This table holds calculated longitudinal speed of sound and mean nearest-neighbour distance for 14 crystals of three elements. The calculations used r2SCAN as implemented in the unnamed plane-wave code.

```
crystal                longitudinal speed of sound (km/s)  mean nearest-neighbour distance (Å)
K2ICl (P4/mmm)                                      3.103                                3.382
ScAuSn (half-Heusler)                               4.357                                2.799
Cd3SeS2 (P-3m1)                                     4.496                                2.754
In2AuSb3 (Imm2)                                     2.945                                2.726
In3AsP2 (Imm2)                                      4.645                                2.570
GaIn3As4 (P-43m)                                    4.343                                2.544
ZrNiGe (half-Heusler)                               6.023                                2.536
PtTeS (F-43m)                                       3.288                                2.503
ZnHg4S5 (I-4m2)                                     3.502                                2.502
MnFeNi6 (Fm-3m)                                     6.267                                2.496
Ti3Co4Pt (R-3m)                                     5.730                                2.407
Ta4NbC5 (P-6m2)                                     6.142                                2.265
Y2AlN3 (Immm)                                       7.595                                2.231
Sc2GaN3 (P-6m2)                                     7.897                                2.087
```

In most cases, the longitudinal speed of sound is lower where the mean nearest-neighbour distance is larger. Cd3SeS2 has a larger mean nearest-neighbour distance than PtTeS (2.754 Å against 2.503 Å). Its longitudinal speed of sound is nevertheless higher: 4.496 km/s against 3.288 km/s. In3AsP2 compared with ZnHg4S5 is an exception too. Although the mean nearest-neighbour distance of In3AsP2 is larger (2.570 Å against 2.502 Å), its longitudinal speed of sound is higher: 4.645 km/s against 3.502 km/s. Sc2GaN3 has the highest longitudinal speed of sound in the table (7.897 km/s), and In2AuSb3 has the lowest longitudinal speed of sound (2.945 km/s).